Volume per atom and minimum optical phonon frequency of crystals that contain copper from calculation

The table below lists the volume per atom and minimum optical phonon frequency of 10 crystals that contain copper, all of which were calculated with PET-MAD-S 1.6 in UPET 0.3.1.

```
crystal           volume per atom (Å³)  min. optical phonon at Γ (cm⁻¹)
SrCu4TeC (R3m)                    16.5                           -165.9
Ti3Cu5IrW (Amm2)                  13.7                            -91.0
Cu3Ag3Sn2 (Pmm2)                  16.5                             46.1
ZrZnCu2Se3S (P1)                  22.2                             51.9
MgCuSe2 (P3m1)                    23.3                             56.9
Mg3Cu5 (C222)                     14.0                             58.1
ZnCuSn (Fmmm)                     18.4                             59.7
Cu2Ag3PdSn2 (Pm)                  16.8                             64.5
Cu5AgSn2 (Pm)                     14.9                             70.1
CuAgPdSb (F-43m)                  16.9                             73.4
```

In the present set, the minimum optical phonon frequency varies without any clear dependence on the volume per atom. In the table of phonon frequencies that follows, a negative entry stands for an imaginary frequency. Where such a value occurs, the structure is not stable in the form in which it was computed.